The table lists the effective electron mass and minimum direct gap of 8 crystals that contain tellurium, calculated with LDA in FLEUR MaX-R8.1. A relaxation with rVV10 precedes these calculations and supplies the crystal structures.

```
crystal,structure,electron mass (mₑ),minimum direct gap (eV)
Sc4GeTe7,P-3m1,0.668,0.99
MoTeSe,P6_3mc,0.581,1.13
WMoTe4,P-6m2,0.508,0.83
Sc2Ge2Te5,P-3m1,0.506,0.85
WTe2,P6_3/mmc,0.462,0.89
GeSnTeSe,R3m,0.271,0.46
GeBi2Te4,R-3m,0.119,0.49
PbAs2Te2O2,R-3m,0.066,0.47
```

The largest minimum direct gap belongs to MoTeSe (1.13 eV), the smallest to GeSnTeSe (0.46 eV). Crystals with a larger minimum direct gap mostly have a larger effective electron mass as well. Counter to this tendency, the effective electron mass of WTe2 (0.462 mₑ) is smaller than that of WMoTe4 (0.508 mₑ), even though the minimum direct gap of WTe2 is larger (0.89 eV vs 0.83 eV).